# Calculated band gaps of crystals that contain silicon

This table contains 11 crystals that contain silicon. Their band gaps were computed with HSE03 in the unnamed code. Before the present calculations, all structures had been relaxed using PBEsol. The column of mean atomic mass is taken from the formulae and does not depend on the calculations. The ability to make all of these crystals is not demonstrated by such calculations, and some of them are known only on paper.

| crystal | structure | band gap (eV) | mean atomic mass (u) |
|---|---|---|---|
| MgSiN2 | Pna2_1 | 5.257 | 20.1 |
| Sc2TiSiO7 | Cm | 5.668 | 25.3 |
| Si3GeSnC | P1 | 0.705 | 47.9 |
| Sc2SiGeO7 | Cm | 6.257 | 27.5 |
| SiGe2PbO8 | Cmm2 | 2.303 | 42.4 |
| Si2Sn | Cm | 0.663 | 58.3 |
| TiSiO4 | Cmmm | 2.431 | 23.3 |
| SiGe2Sn | I2_12_12_1 | 0.595 | 73.0 |
| Sc2Si2O7 | C2/m | 6.151 | 23.5 |
| Co2SiGe | P2_1 | 0.000 | 54.6 |
| SiGe7 | P-43m | 0.686 | 67.1 |

- A higher mean atomic mass is in general accompanied by a smaller band gap.
- The tendency is not followed by Sc2SiGeO7 and MgSiN2. Although the mean atomic mass of Sc2SiGeO7 is higher (27.5 u against 20.1 u), its band gap is larger than that of MgSiN2 (6.257 eV against 5.257 eV).
- Nearly equal mean atomic mass (23.3 u for TiSiO4, 23.5 u for Sc2Si2O7) does not imply similar band gap here, as the values of 2.431 eV and 6.151 eV show.
- The band gap ranges from 0.000 eV for Co2SiGe to 6.257 eV for Sc2SiGeO7.